Here we collect 7 crystals of space group P2_1 that contain antimony. For each, the lattice parameter a, bulk modulus, lattice parameter b and Young's modulus were calculated with MACE-MPA-0, using MACE 0.3.16.

| crystal | a (Å) | bulk modulus (GPa) | b (Å) | Young's modulus (GPa) |
|---|---|---|---|---|
| Fe2BSb | 4.055 | 107.9 | 4.880 | 91.2 |
| CrAlCoSb | 4.982 | 104.1 | 4.888 | 98.1 |
| CrAlFeSb | 5.006 | 91.5 | 4.981 | 97.6 |
| Mn2AlSb | 4.918 | 85.4 | 5.000 | 125.5 |
| CrAlCuSb | 4.939 | 71.8 | 5.207 | 52.6 |
| RhIrSb2Se2 | 6.255 | 128.9 | 6.255 | 175.5 |
| CsSbH2O4 | 5.188 | 17.0 | 6.965 | 19.4 |

RhIrSb2Se2 has the largest lattice parameter a of the table, 6.255 Å. At the other end is Fe2BSb, with 4.055 Å. Crystals with a larger lattice parameter a mostly have a larger lattice parameter b as well, although this is a tendency rather than a strict rule. Compare CrAlCoSb with Mn2AlSb. Although the lattice parameter a of CrAlCoSb (4.982 Å) is larger than that of Mn2AlSb (4.918 Å), the lattice parameter b of CrAlCoSb (4.888 Å) is smaller than that of Mn2AlSb (5.000 Å).

These calculations are silent on whether the crystals can be made in practice. Several of them may exist only on paper.